# Table of Young's modulus and density for crystals of two elements

I ran RPBE calculations in VASP for 7 crystals of two elements. The table gives their Young's modulus and density. RPBE usually gives volumes slightly larger than measured. So its densities are slightly too low.

```
crystal	structure	Young's modulus (GPa)	density (g/cm³)
WN2	P-6m2	553	11.983
NbN	rock salt	316	8.120
PbS	rock salt	73	7.133
SnO2	rutile	207	6.488
SnTe	rock salt	63	6.025
Si3Sn5	P-43m	74	4.553
LiGa2	fluorite	14	4.317
```

Crystals with a higher density mostly have a higher Young's modulus as well. It is a tendency, not a strict rule. PbS is one case that doesn't fit. Its density of 7.133 g/cm³ is higher than the 6.488 g/cm³ of SnO2. Its Young's modulus of 73 GPa is lower than the 207 GPa of SnO2.